Volume per atom and density of crystals of space group P4/nmm

This entry holds the volume per atom and density of 10 crystals of space group P4/nmm, as calculated with r2SCAN in the unnamed plane-wave code. The mean atomic mass needs no calculation, since it follows from the formula of each crystal.

```
crystal,volume per atom (Å³),mean atomic mass (u),density (g/cm³)
YPt2PbP,20.30,143.4,11.732
YCdPt2P,19.38,124.5,10.668
LaPt2Si2,18.28,117.0,10.630
YInPt2P,19.54,125.0,10.619
NiRhAs,13.08,78.8,10.007
CuBiTeO,19.54,104.0,8.839
NbCrN,11.10,53.0,7.923
LaFeAsSe,20.41,87.2,7.091
TaNbAl6,15.70,54.5,5.761
LiLaTiO4,12.26,36.8,4.985
```

In most pairs of crystals, the one with the larger volume per atom also has the higher mean atomic mass. LaFeAsSe and YCdPt2P go against this tendency. LaFeAsSe has the larger volume per atom (20.41 Å³ against 19.38 Å³), yet its mean atomic mass is lower (87.2 u against 124.5 u). The mean volume per atom is 19.38 Å³ for the 4 crystals that contain platinum and 15.35 Å³ for the rest.